**Films that contain cobalt: surface energy and mean nearest-neighbour distance**

We calculated the surface energy and mean nearest-neighbour distance of 6 films that contain cobalt with r2SCAN, using GPAW 26.7.0. The results are given in the table.

```
crystal	crystal structure	film	surface energy (J/m²)	mean nearest-neighbour distance (Å)
CoNiSiGe(110)	Pmm2	8.9 Å	1.08	2.32
CoP(100)	Pnma	5.0 Å	2.28	2.17
VCoSi(110)	half-Heusler	7.6 Å	2.93	2.26
CoGe(001)	P2_13	4.6 Å	1.37	2.33
TiCoSiGe(100)	Pmn2_1	3.8 Å	1.48	2.35
CoSi2(111)	fluorite	18.4 Å	1.68	2.30
```

Where the mean nearest-neighbour distance is larger, the surface energy is usually lower. For TiCoSiGe(100) and CoNiSiGe(110) the order is not as expected. TiCoSiGe(100) has a larger mean nearest-neighbour distance (2.35 Å against 2.32 Å) and a higher surface energy (1.48 J/m² against 1.08 J/m²). The surface energy ranges from 1.08 J/m² for CoNiSiGe(110) to 2.93 J/m² for VCoSi(110).